The table below lists density, lattice parameter a and formation energy for 9 crystals of space group Pmmn that contain nitrogen. All values were calculated with PBE in Quantum ESPRESSO. PBE usually gives volumes slightly larger than measured, and so densities slightly too low.

<table>
<tr><th>crystal</th><th>density (g/cm³)</th><th>a (Å)</th><th>formation energy (eV/atom)</th></tr>
<tr><td>ScInN2</td><td>6.4</td><td>3.27</td><td>-0.774</td></tr>
<tr><td>Nb3CN2</td><td>8.0</td><td>3.14</td><td>-0.879</td></tr>
<tr><td>ScGaN2</td><td>5.6</td><td>3.11</td><td>-0.927</td></tr>
<tr><td>Sc4GaInN6</td><td>5.4</td><td>3.21</td><td>-1.178</td></tr>
<tr><td>ZrVN2</td><td>6.8</td><td>3.01</td><td>-1.296</td></tr>
<tr><td>Hf2CN</td><td>13.1</td><td>3.26</td><td>-1.420</td></tr>
<tr><td>ScAlN2</td><td>4.1</td><td>3.03</td><td>-1.476</td></tr>
<tr><td>YScN2</td><td>5.1</td><td>3.32</td><td>-1.771</td></tr>
<tr><td>ScTiN2</td><td>4.8</td><td>3.08</td><td>-1.833</td></tr>
</table>

In this table, the density and the lattice parameter a show no clear relation. In the series ScAlN2 3.03 Å, ScGaN2 3.11 Å, ScInN2 3.27 Å, only one element changes, moving down its group, and the lattice parameter a increases every time.